## Worked example: longitudinal speed of sound and volume per atom of crystals of three elements

The table below lists the longitudinal speed of sound and volume per atom of 9 crystals of three elements, all calculated with SevenNet-0 in SevenNet.

```json
[
  {"crystal": "Ge6TeSe5", "structure": "Cm", "longitudinal speed of sound (km/s)": 2.9, "volume per atom (Å³)": 25.27},
  {"crystal": "GaFe2Sb", "structure": "P2_1", "longitudinal speed of sound (km/s)": 4.3, "volume per atom (Å³)": 14.53},
  {"crystal": "Ni2PdPt", "structure": "Pmm2", "longitudinal speed of sound (km/s)": 4.6, "volume per atom (Å³)": 13.25},
  {"crystal": "Zr10Al3As3", "structure": "P-62m", "longitudinal speed of sound (km/s)": 4.8, "volume per atom (Å³)": 20.50},
  {"crystal": "Zn2SO", "structure": "P-4m2", "longitudinal speed of sound (km/s)": 5.2, "volume per atom (Å³)": 15.92},
  {"crystal": "Zr3HfSi4", "structure": "Pm", "longitudinal speed of sound (km/s)": 5.7, "volume per atom (Å³)": 17.66},
  {"crystal": "Nb2W2C3", "structure": "I4/mmm", "longitudinal speed of sound (km/s)": 6.1, "volume per atom (Å³)": 12.30},
  {"crystal": "YAlO3", "structure": "R32", "longitudinal speed of sound (km/s)": 7.5, "volume per atom (Å³)": 11.70},
  {"crystal": "ZnSiN2", "structure": "R3m", "longitudinal speed of sound (km/s)": 7.8, "volume per atom (Å³)": 10.82}
]
```

The highest longitudinal speed of sound in this table is that of ZnSiN2, 7.8 km/s, while the lowest is that of Ge6TeSe5, 2.9 km/s. There is a tendency here: the higher the longitudinal speed of sound, the smaller the volume per atom. It does not hold for every pair.

Compared with Ni2PdPt, Zr3HfSi4 has the higher longitudinal speed of sound (5.7 km/s against 4.6 km/s), yet its volume per atom of 17.66 Å³ is larger than the 13.25 Å³ of Ni2PdPt. The same thing happens with Zr10Al3As3 and GaFe2Sb. Although Zr10Al3As3 has a higher longitudinal speed of sound than GaFe2Sb (4.8 km/s versus 4.3 km/s), its volume per atom is larger (20.50 Å³ versus 14.53 Å³).